On the surface energy, minimum direct gap and ionisation energy of films with (010) faces that contain hydrogen

The table below lists the surface energy, minimum direct gap and ionisation energy of 10 films with (010) faces that contain hydrogen, which I calculated with PBEsol in VASP 6.6.1.

| crystal | crystal structure | film | surface energy (J/m²) | minimum direct gap (eV) | ionisation energy (eV) |
|---|---|---|---|---|---|
| AlHO2(010) | Pnma | 7.1 Å | 1.843 | 3.927 | 6.5 |
| GaHO2(010) | Pnma | 7.4 Å | 1.369 | 2.554 | 6.7 |
| SrCaH4(010) | Pmc2_1 | 6.9 Å | 0.700 | 2.781 | 4.0 |
| CaH2(010) | Pnma | 3.5 Å | 0.661 | 3.361 | 5.1 |
| BaH2(010) | Pnma | 10.3 Å | 0.529 | 2.685 | 3.6 |
| NaHO(010) | P2_1/m | 5.1 Å | 0.504 | 2.533 | 4.2 |
| AlH3(010) | Pnnm | 3.7 Å | 0.502 | 3.195 | 6.1 |
| LiHC2O2(010) | P-1 | 14.1 Å | 0.292 | 2.984 | 6.3 |
| NaLiH4N2(010) | Fdd2 | 8.4 Å | 0.219 | 2.329 | 4.0 |
| CsHClF(010) | Ima2 | 3.4 Å | 0.123 | 5.066 | 6.6 |

I can make out no clear relation between ionisation energy and surface energy in this table.